The following table brings together 12 films with (11-20) faces, with surface energy, mean nearest-neighbour distance and work function for each, as calculated with PBEsol in the program Quantum ESPRESSO.

```
crystal	crystal structure	film	surface energy (J/m²)	mean nearest-neighbour distance (Å)	work function (eV)
BaHfO2(11-20)	R3m	7.3 Å	0.2	2.1097	2.30
KCrS2(11-20)	R-3m	5.4 Å	0.6	2.4687	3.17
Ag2F(11-20)	CdI2 type	7.4 Å	0.8	2.4154	4.43
CaSi2(11-20)	R-3m	3.8 Å	1.0	2.4998	3.64
NiSb(11-20)	NiAs type	5.9 Å	1.2	2.5139	4.63
WSiC2(11-20)	P3m1	7.7 Å	2.3	1.8877	4.64
WN(11-20)	WC type	4.3 Å	2.3	2.0919	4.48
TaNbC2(11-20)	P-6m2	4.5 Å	2.8	2.0948	3.98
RhRu(11-20)	R-3m	6.7 Å	3.1	2.5446	4.48
TaVN2(11-20)	P-6m2	7.1 Å	3.3	2.0224	4.17
IrRu(11-20)	R-3m	5.4 Å	3.4	2.5341	4.89
MoC(11-20)	WC type	7.2 Å	3.8	2.1005	4.31
```

WSiC2(11-20) has the smallest mean nearest-neighbour distance in the table (1.8877 Å), and RhRu(11-20) the largest (2.5446 Å). The mean nearest-neighbour distance and the work function show no clear connection in this table. BaHfO2(11-20) and TaNbC2(11-20) are almost identical in mean nearest-neighbour distance, at 2.1097 Å and 2.0948 Å, yet their work function differs clearly: 2.30 eV against 3.98 eV.